### Poisson's ratio, Grüneisen parameter, shear modulus and mean nearest-neighbour distance of selected crystals of three elements

The table below lists Poisson's ratio, Grüneisen parameter, shear modulus and mean nearest-neighbour distance for 7 crystals of three elements, calculated with PBEsol in Quantum ESPRESSO.

| crystal | Poisson's ratio | Grüneisen parameter at 300 K | shear modulus (GPa) | mean nearest-neighbour distance (Å) |
|---|---|---|---|---|
| HfTiB4 (Pmmm) | 0.13 | 1.335 | 257.2 | 1.977 |
| Sc3TlB (Pm-3m) | 0.21 | 1.254 | 57.9 | 2.507 |
| Sr3CaSe4 (Pm-3m) | 0.23 | 1.505 | 30.3 | 3.062 |
| KYSe2 (R-3m) | 0.24 | 1.366 | 24.9 | 2.956 |
| NaYSe2 (R-3m) | 0.24 | 1.405 | 26.6 | 2.884 |
| Al3Rh2Ru (P-3m1) | 0.26 | 1.824 | 127.2 | 2.567 |
| Y2TlAg (Heusler) | 0.32 | 1.640 | 29.1 | 3.177 |

The largest mean nearest-neighbour distance in the table belongs to Y2TlAg (3.177 Å), the smallest to HfTiB4 (1.977 Å). As shear modulus goes up, mean nearest-neighbour distance mostly goes down: entries with a higher shear modulus usually show a smaller mean nearest-neighbour distance. The tendency breaks for Sr3CaSe4 and NaYSe2. Although the shear modulus of Sr3CaSe4 (30.3 GPa) is higher than that of NaYSe2 (26.6 GPa), the mean nearest-neighbour distance of Sr3CaSe4 (3.062 Å) is larger than that of NaYSe2 (2.884 Å).